**Calculated density, minimum optical phonon frequency and longitudinal speed of sound of crystals that contain aluminium**

The table lists the density, minimum optical phonon frequency and longitudinal speed of sound of 15 crystals that contain aluminium, calculated with PBE in VASP 6.6.1.

| crystal | structure | density (g/cm³) | min. optical phonon at Γ (cm⁻¹) | longitudinal speed of sound (km/s) |
|---|---|---|---|---|
| AlGaIn2P4 | Pmm2 | 3.98 | 64.4 | 5.500 |
| AlN | NiAs type | 3.95 | 183.1 | 10.969 |
| Al5AuS8 | F-43m | 3.73 | 63.8 | 5.959 |
| Al2InSb3 | P3m1 | 4.59 | 37.3 | 4.145 |
| ScAl2InO6 | P-3m1 | 4.70 | 107.9 | 8.165 |
| AlB3SbP3 | Amm2 | 3.73 | 69.1 | 6.853 |
| Al2CoCu | Heusler | 5.89 | 151.9 | 6.284 |
| ZnAl2Se4 | I-4 | 4.16 | 80.1 | 4.116 |
| Al2CoRu | P4/mmm | 7.02 | 174.4 | 6.903 |
| Al2CuAg | Pmm2 | 6.09 | 88.9 | 4.888 |
| AlGaSbAs | Cm | 4.56 | 43.4 | 4.644 |
| AlGaPN | R3m | 3.69 | 116.4 | 6.617 |
| Al2TlP3 | I-4m2 | 4.22 | 63.7 | 5.344 |
| Al2Ga3InP6 | Pm | 3.60 | 63.3 | 6.155 |
| AlCo2Mo | P4/mmm | 8.17 | 168.8 | 6.907 |

Across the table, a higher minimum optical phonon frequency and a higher longitudinal speed of sound generally occur together. Exceptions exist. One is ZnAl2Se4, whose minimum optical phonon frequency of 80.1 cm⁻¹ is higher than the 63.3 cm⁻¹ of Al2Ga3InP6, while its longitudinal speed of sound of 4.116 km/s is lower than the 6.155 km/s of Al2Ga3InP6. The longitudinal speed of sound is highest for AlN, at 10.969 km/s, and lowest for ZnAl2Se4, at 4.116 km/s. PBE typically overestimates volumes by a small amount, so the densities are slightly underestimated. Whether each of these crystals can actually be made is not settled by such calculations, and some are known only in theory.